## A data brief on crystals that contain caesium: formation energy, volume per atom, effective hole mass and band gap

The formation energy, volume per atom, effective hole mass and band gap shown for the following 8 crystals that contain caesium were obtained by calculation, with r2SCAN as the method and VASP 6.6.1 as the code.

| crystal | formation energy (eV/atom) | volume per atom (Å³) | hole mass (mₑ) | band gap (eV) |
|---|---|---|---|---|
| Cs4HgP2 (R-3m) | -0.4824 | 45.37 | 1.26 | 1.0 |
| CsSnI2Cl (P4/mmm) | -1.3235 | 43.64 | 0.05 | 0.5 |
| Cs2Pb2BrCl5 (I4/mmm) | -1.7276 | 37.30 | 0.21 | 2.3 |
| Cs2TeICl5 (I4mm) | -1.4381 | 35.56 | 1.57 | 2.4 |
| Cs2AgAuBr5Cl (Fmm2) | -1.2158 | 33.64 | 0.33 | 0.6 |
| Cs3Mg3BrCl8 (Cm) | -2.2323 | 27.97 | 1.65 | 5.5 |
| Cs2SiCl2F4 (I4/mmm) | -2.8770 | 22.46 | 2.18 | 6.2 |
| CsBiF4 (R-3m) | -2.7470 | 19.80 | 1.91 | 5.2 |

In most cases, a crystal whose band gap is larger also has a larger effective hole mass. The trend does not hold for Cs2Pb2BrCl5 and Cs4HgP2. Although Cs2Pb2BrCl5 has a larger band gap (2.3 eV versus 1.0 eV), its effective hole mass is smaller, at 0.21 mₑ compared with 1.26 mₑ. At 2.18 mₑ, the effective hole mass of Cs2SiCl2F4 is the largest in the set. At the other end is CsSnI2Cl, with 0.05 mₑ.

The calculations do not settle whether these crystals can all be made, and some are purely hypothetical.